The following table covers 7 crystals of space group I4/m. The volume per atom and band gap given there were calculated in the unnamed plane-wave code with r2SCAN+rVV10. The mean atomic mass in the table is not a result of the calculations. It follows directly from the formula.

```
crystal    volume per atom (Å³)  band gap (eV)  mean atomic mass (u)
Ca2ZrTiO6                  12.1            3.4                  31.5
Mg2ZrTiO6                  11.3            3.1                  28.4
Ba2CaWO6                   14.7            3.3                  59.5
Ir4W                       14.4            0.0                 190.5
Sr2ZrTiO6                  12.8            3.1                  41.0
Ru4W                       13.9            0.0                 117.6
Cu4Mo                      12.3            0.0                  70.0
```

- Of the crystals in the table, Ba2CaWO6 has the largest volume per atom, at 14.7 Å³, and Mg2ZrTiO6 has the smallest volume per atom, at 11.3 Å³.
- There is a general tendency for the mean atomic mass to be higher where the volume per atom is larger.
- For Ba2CaWO6 and Ru4W the tendency is reversed. The volume per atom is 14.7 Å³ for Ba2CaWO6 and 13.9 Å³ for Ru4W, while the mean atomic mass is 59.5 u and 117.6 u, so that the mean atomic mass of Ba2CaWO6 is lower despite its larger volume per atom.
- The mean volume per atom is 14.3 Å³ for the 3 crystals that contain tungsten, against 12.1 Å³ for the rest.
- Down the group, the volume per atom becomes larger at each step, as the series Mg2ZrTiO6 11.3 Å³, Ca2ZrTiO6 12.1 Å³, Sr2ZrTiO6 12.8 Å³ shows.